The ionisation energy and band gap of 10 films that contain oxygen were calculated with HSE06 in Quantum ESPRESSO, and the results are collected in the following table. The calculations were performed on structures relaxed beforehand with r2SCAN.

```
crystal       crystal structure    film  ionisation energy (eV)  band gap (eV)
LaCuSO(100)              P4/nmm   7.9 Å                   4.593          2.755
LaVO4(110)             I4_1/amd   7.9 Å                   8.127          4.370
SiO2(0001)               P3_221   9.1 Å                   9.551          5.487
Sr2PdO3(010)               Immm   7.9 Å                   4.194          1.533
TiO2(001)                rutile   7.4 Å                   6.618          3.121
LiScO2(001)            P4_12_12   6.6 Å                   5.884          4.511
Al2O3(11-20)                R3m   7.5 Å                   7.752          4.947
La2O3(0001)               P-3m1   6.2 Å                   6.480          5.074
YScO3(010)               P2_1/m   7.5 Å                   5.707          4.495
ZrTiO4(001)                P2_1  10.2 Å                   4.844          3.600
```

SiO2(0001) and Sr2PdO3(010) mark the two ends of the ionisation energy range, at 9.551 eV and 4.194 eV respectively. Band gap and ionisation energy are positively correlated in this set: crystals whose band gap is larger mostly have a higher ionisation energy. This does not apply to every pair. La2O3(0001) has a larger band gap than LaVO4(110) (5.074 eV and 4.370 eV) and nevertheless a lower ionisation energy (6.480 eV and 8.127 eV).